For 11 point defects in crystals that contain zinc, we calculated the gap between filled and empty levels, maximum shift of a host atom and outward shift of the neighbours. The calculations used PBEsol and were carried out in the unnamed plane-wave code.

\begin{tabular}{lrrrrr}
\hline
crystal & crystal structure & defect & gap between filled and empty levels (eV) & max. shift of a host atom (Å) & mean outward shift of neighbours (Å) \\
\hline
ZnIn2Te4 & I-4 & In vacancy (site 2 of 2), cell of 34 atoms & 0.135 & 1.0 & -0.7 \\
ZnCdTe2 & P3m1 & Te vacancy (site 3 of 6), cell of 35 atoms & 0.696 & 0.7 & -0.4 \\
MgZn7O8 & P3m1 & O vacancy (site 7 of 8), cell of 47 atoms & 1.071 & 0.3 & -0.2 \\
Zn2CdS3 & I-4m2 & S vacancy (next to 4 Zn), cell of 29 atoms & 1.869 & 0.5 & -0.2 \\
Zn3CdO4 & P3m1 & Zn-on-Cd antisite, cell of 32 atoms & 0.264 & 0.2 & -0.2 \\
Zn2CdO3 & Cmc2\_1 & O vacancy (site 2 of 3), cell of 23 atoms & 0.871 & 0.4 & -0.1 \\
NaScZn4As4 & P2/m & Zn-on-As antisite (next to 1 Na, 2 Sc and 4 Zn), cell of 30 atoms & 0.000 & 0.2 & 0.0 \\
MgZnSiO4 & Imma & Si-on-Mg antisite, cell of 28 atoms & 0.952 & 0.4 & 0.0 \\
Zn2HgTe2Se & Cm & Hg-on-Se antisite, +4.5\% biaxial strain in the (10-10) plane, cell of 24 atoms & 0.257 & 0.4 & 0.1 \\
ZnCdHg2Te4 & I-4 & Cd-on-Zn antisite, cell of 32 atoms & 0.017 & 0.1 & 0.1 \\
Zn3HgS4 & P-4m2 & Hg-on-Zn antisite (site 1 of 2), +1.2\% biaxial strain in the (001) plane, cell of 32 atoms & 0.973 & 0.2 & 0.2 \\
\hline
\end{tabular}

- Of all the crystals here, the In vacancy in ZnIn2Te4 has the largest maximum shift of a host atom, at 1.0 Å. The Cd-on-Zn antisite in ZnCdHg2Te4 has the smallest, at 0.1 Å.
- There is a clear tendency here. The outward shift of the neighbours is usually smaller when the maximum shift of a host atom is larger.
- The tendency does not hold for the Hg-on-Se antisite in Zn2HgTe2Se and the Zn-on-Cd antisite in Zn3CdO4. Of the two, the Hg-on-Se antisite in Zn2HgTe2Se has the larger maximum shift of a host atom, at 0.4 Å compared with 0.2 Å. But its outward shift of the neighbours of 0.1 Å is larger than the −0.2 Å of the Zn-on-Cd antisite in Zn3CdO4.